The table below lists the outward shift of the neighbours, defect formation energy and maximum shift of a host atom of 17 point defects in crystals that contain magnesium, calculated with PBE in VASP.

| crystal | crystal structure | defect | mean outward shift of neighbours (Å) | defect formation energy (eV) | max. shift of a host atom (Å) |
|---|---|---|---|---|---|
| MgZn2HgS4 | P3m1 | Hg vacancy, cell of 31 atoms | -0.190 | 2.33 | 0.23 |
| MgZn5O6 | P3m1 | O vacancy (site 4 of 6), cell of 35 atoms | -0.186 | 3.70 | 0.26 |
| Na2MgPb | P6_3/mmc | Na vacancy, cell of 31 atoms | -0.169 | 0.57 | 0.57 |
| LiMg6GaO8 | P4/mmm | Ga-on-Mg antisite (site 3 of 3), cell of 32 atoms | -0.056 | 4.01 | 0.14 |
| MgSiP2 | I-42d | Mg vacancy, cell of 31 atoms | -0.053 | 3.72 | 0.08 |
| Mg5Au | R32 | Mg vacancy (next to 2 Au and 10 Mg), cell of 23 atoms | -0.051 | 0.69 | 0.23 |
| Mg5Hg3 | P6_3/mcm | Hg vacancy, cell of 31 atoms | -0.049 | 1.08 | 0.16 |
| Mg3HgO4 | Cmmm | O vacancy (next to 2 Hg and 4 Mg), cell of 31 atoms | -0.034 | 2.13 | 0.48 |
| Mg5Cd | C2/m | Cd vacancy, cell of 35 atoms | -0.022 | 0.83 | 0.05 |
| Mg4SiGe | R-3m | Ge-on-Si antisite, +1.6% biaxial strain in the (0001) plane, cell of 24 atoms | 0.009 | -0.36 | 0.01 |
| MgZn3O4 | R3m | Zn-on-Mg antisite, cell of 32 atoms | 0.022 | 2.40 | 0.02 |
| MgMnS2 | Cm | Mg vacancy, cell of 31 atoms | 0.105 | 2.61 | 1.05 |
| Mg4ZnO5 | R-3m | Mg vacancy (site 1 of 2), cell of 39 atoms | 0.112 | 8.05 | 0.11 |
| Mg3ZnO4 | P-6m2 | Mg vacancy (site 1 of 2), cell of 31 atoms | 0.162 | 7.67 | 0.22 |
| Mg2Zn3O5 | R3m | Zn vacancy (site 1 of 3), cell of 29 atoms | 0.245 | 5.42 | 0.27 |
| MgPb2SeS2 | Immm | Mg vacancy, cell of 29 atoms | 0.297 | 3.44 | 0.32 |
| Mg4Te3S | P-4m2 | Mg vacancy (next to 4 Te), +0.75% biaxial strain in the (001) plane, cell of 31 atoms | 0.310 | 3.28 | 0.87 |

Maximum shift of a host atom ranges from 0.01 Å for the Ge-on-Si antisite in Mg4SiGe up to 1.05 Å for the Mg vacancy in MgMnS2. No clear relation between outward shift of the neighbours and maximum shift of a host atom shows up in this table. The 4 crystals that contain sulfur have a mean maximum shift of a host atom of 0.62 Å. The others average 0.20 Å.